Crystals of three elements: density and effective hole mass

We calculated the density and effective hole mass of 17 crystals of three elements with MS0, using VASP 6.6.1. The results are listed below.

```
crystal      structure  density (g/cm³)  hole mass (mₑ)
GeSiC2            P3m1              4.7             0.5
Si5GeSn2          Cmm2              3.9             0.2
TiIrAs    half-Heusler             10.3             0.4
TiSiO4           I-4m2              3.8             3.8
Mg3Zn2O5          R-3m              5.0             1.1
ScGaO3            R-3c              5.2             1.2
WMoSe6            P4/n              5.1             1.9
TiInAu    half-Heusler              9.7             0.9
HfInAu    half-Heusler             12.5             0.5
HfTi3Se8            P1              6.1             0.4
Hf3TiSe8            P1              7.4             0.3
HfTiSe4           P2_1              6.8             0.3
In7As3P4           R3m              5.1             0.1
SiCN2           Pmn2_1              3.2             0.6
Zn2HgS3            R3m              5.4             0.4
LiScO2        P6_3/mmc              2.8             1.2
LuGaO3            R-3c              9.0             1.5
```

The effective hole mass is largest for TiSiO4, at 3.8 mₑ, and smallest for In7As3P4, at 0.1 mₑ. Sorting the rows by effective hole mass leaves the density without any recognisable pattern.